## Computed values of elastic constant C11 and formation energy for crystals that contain boron

The following values of elastic constant C11 and formation energy were computed for 6 crystals that contain boron. All calculations were performed with WC in GPAW.

| crystal | C11 (GPa) | formation energy (eV/atom) |
|---|---|---|
| AlGaB2As4 (P-42m) | 148.9 | -0.001 |
| BP (wurtzite) | 413.2 | -0.436 |
| GaBP2 (P-4m2) | 229.8 | -0.184 |
| GaB3P4 (P-43m) | 256.9 | -0.202 |
| BP (zinc blende) | 347.3 | -0.446 |
| AlB2AsP2 (I-4m2) | 254.6 | -0.182 |

The highest elastic constant C11 in the table is found for BP (wurtzite), at 413.2 GPa, and the lowest elastic constant C11 for AlGaB2As4, at 148.9 GPa. The formation energy and the elastic constant C11 are seen to move in opposite directions in most cases, so that crystals with a higher formation energy tend to show a lower elastic constant C11. If BP (wurtzite) is compared with BP (zinc blende), the tendency is seen to be reversed. The formation energy of BP (wurtzite) (-0.436 eV/atom) is higher than that of BP (zinc blende) (-0.446 eV/atom), whereas its elastic constant C11 (413.2 GPa) is higher than that of BP (zinc blende) (347.3 GPa). A mean elastic constant C11 of 211.9 GPa is obtained for the 3 crystals that contain gallium, and one of 338.4 GPa for the rest.